Gap between filled and empty levels and maximum atomic spin moment of silicon vacancies

The gap between filled and empty levels and maximum atomic spin moment of 8 silicon vacancies were calculated with HSE06 in VASP and are listed below. The crystal structures were relaxed beforehand with r2SCAN.

| crystal | crystal structure | defect | gap between filled and empty levels (eV) | max. spin moment of an atom (μB) |
|---|---|---|---|---|
| Si3GeO8 | Cmmm | Si vacancy (site 2 of 2), cell of 23 atoms | 0.0 | 0.6 |
| Si3N4 | I-43d | Si vacancy, cell of 27 atoms | 1.5 | 0.5 |
| Si2GeN4 | P2_1/m | Si vacancy (site 2 of 2), cell of 27 atoms | 0.0 | 0.7 |
| Si3Ge3N8 | Cc | Si vacancy (site 1 of 3), cell of 27 atoms | 0.0 | 0.7 |
| SiO2 | P2_13 | Si vacancy (site 1 of 2), cell of 23 atoms | 2.5 | 0.8 |
| Si2GeSnO8 | Cmm2 | Si vacancy (site 2 of 2), cell of 23 atoms | 0.0 | 0.6 |
| Si5GeN8 | I-4 | Si vacancy (site 2 of 2), cell of 27 atoms | 1.4 | 0.5 |
| Si3SnO8 | Cmmm | Si vacancy (site 1 of 2), cell of 23 atoms | 0.8 | 0.7 |

Maximum atomic spin moment and gap between filled and empty levels appear unrelated in these data. Of the crystals, 5 contain germanium. Their mean gap between filled and empty levels is 0.3 eV, against 1.6 eV for the others.